The bulk modulus and elastic constant C44 of crystals of four elements

The table below lists the bulk modulus and elastic constant C44 of 10 crystals of four elements. I calculated all values with LDA in CP2K.

<table>
<tr><th>crystal</th><th>bulk modulus (GPa)</th><th>C44 (GPa)</th></tr>
<tr><td>Bi2TeSeS (R3m)</td><td>43.99</td><td>30.09</td></tr>
<tr><td>InBAsP (R3m)</td><td>86.69</td><td>45.74</td></tr>
<tr><td>Al2InAs2N (I-4m2)</td><td>87.42</td><td>41.98</td></tr>
<tr><td>AlBSbAs (R3m)</td><td>85.37</td><td>48.22</td></tr>
<tr><td>La2SnPbO6 (R-3)</td><td>99.38</td><td>32.53</td></tr>
<tr><td>MgCdSeS (R3m)</td><td>56.56</td><td>14.64</td></tr>
<tr><td>Ga4TeSe2S (R3m)</td><td>32.16</td><td>11.25</td></tr>
<tr><td>RbKIBr (R3m)</td><td>16.86</td><td>14.37</td></tr>
<tr><td>Al2InBiAs2 (P3m1)</td><td>54.40</td><td>20.27</td></tr>
<tr><td>GaTlGe2Te2 (R3m)</td><td>33.49</td><td>14.00</td></tr>
</table>

Of all the crystals here, AlBSbAs has the highest elastic constant C44 (48.22 GPa), while Ga4TeSe2S has the lowest (11.25 GPa). As a tendency, the elastic constant C44 and the bulk modulus rise together in this table. AlBSbAs and La2SnPbO6 go against this: with 48.22 GPa against 32.53 GPa, AlBSbAs has the higher elastic constant C44, while its bulk modulus (85.37 GPa) is lower than that of La2SnPbO6 (99.38 GPa). The tendency is likewise broken by Bi2TeSeS and MgCdSeS: the elastic constant C44 is higher for Bi2TeSeS (30.09 GPa) than for MgCdSeS (14.64 GPa), but the bulk modulus is lower for Bi2TeSeS (43.99 GPa) than for MgCdSeS (56.56 GPa). In elastic constant C44, MgCdSeS and RbKIBr are nearly twins (14.64 GPa and 14.37 GPa). In bulk modulus they are not, with 56.56 GPa for MgCdSeS and 16.86 GPa for RbKIBr. I should add that such calculations leave open whether each of these crystals can be made. Some of them exist only on paper.